Calculated outward shift of the neighbours, defect formation energy and maximum gap near the Fermi level of point defects in crystals that contain magnesium

Using VASP 6.6.1 with PBE, the outward shift of the neighbours, defect formation energy and maximum gap near the Fermi level were calculated for each of 9 point defects in crystals that contain magnesium, and the table records the results.

```
crystal	crystal structure	defect	mean outward shift of neighbours (Å)	defect formation energy (eV)	max. gap near the Fermi level (eV)
Mg2Zr3O8	P6_3mc	Mg-on-Zr antisite, cell of 26 atoms	0.01	6.80	3.339
MgZnO2	P3m1	Zn-on-Mg antisite (site 2 of 2), cell of 32 atoms	0.02	2.40	1.413
MgZnCd2Te4	Cm	Cd-on-Mg antisite, cell of 32 atoms	0.04	0.81	0.926
MgTi2O5	Cmcm	Mg vacancy, cell of 47 atoms	0.09	8.92	2.659
MgBeO2	P3m1	O vacancy (next to 3 Be and 1 Mg), cell of 35 atoms	0.13	6.20	2.566
Mg2SiGeN4	Pc	Ge-on-Mg antisite (site 2 of 2), cell of 32 atoms	0.14	4.06	1.706
MgRh2O4	spinel	Rh vacancy, cell of 27 atoms	0.18	1.00	0.528
MgSiO3	R32	Mg-on-Si antisite, cell of 40 atoms	0.18	4.10	5.051
MgZn4O5	Cm	Zn vacancy (site 4 of 4), cell of 29 atoms	0.22	5.43	1.312
```

Knowing the maximum gap near the Fermi level of a crystal in this set did not tell us much about its outward shift of the neighbours. Reading down the column, we found the largest outward shift of the neighbours for the Zn vacancy in MgZn4O5 (0.22 Å) and the smallest outward shift of the neighbours for the Mg-on-Zr antisite in Mg2Zr3O8 (0.01 Å). The defect energies were computed for neutral defects, with atoms exchanged with the pure elements.